Crystals that contain cobalt and their net spin moments per atom

We calculated the net spin moments per atom of 7 crystals that contain cobalt at the PBE level with SIESTA 5.4.2. The values are listed in the table below. Prior to these calculations, the geometries were optimised with PBEsol. The mean atomic mass requires no calculation, being determined by the composition of each crystal.

| crystal | mean atomic mass (u) | net moment per atom (μB) |
|---|---|---|
| MnCoNi5Au (Pmmm) | 75.5 | 0.93 |
| Co2Ir (I4/mmm) | 103.4 | 0.00 |
| FeCoB2 (P2_1/m) | 34.1 | 0.27 |
| Fe5Co2Ni2Pd (P4/mmm) | 62.1 | 1.88 |
| VCo8Si2Ge (Pm) | 54.3 | 0.18 |
| FeCo2Ni (P4/mmm) | 58.1 | 1.61 |
| Mn3CoNi8 (Pmmm) | 57.8 | 1.20 |

The data do not reveal any clear connection between the mean atomic mass and the net spin moment per atom. Averaged over the 4 crystals that contain nickel, the net spin moment per atom is 1.41 μB. For the other crystals the average is 0.15 μB. Calculations of this kind do not show whether all of these crystals can be made, and some of them exist only on paper.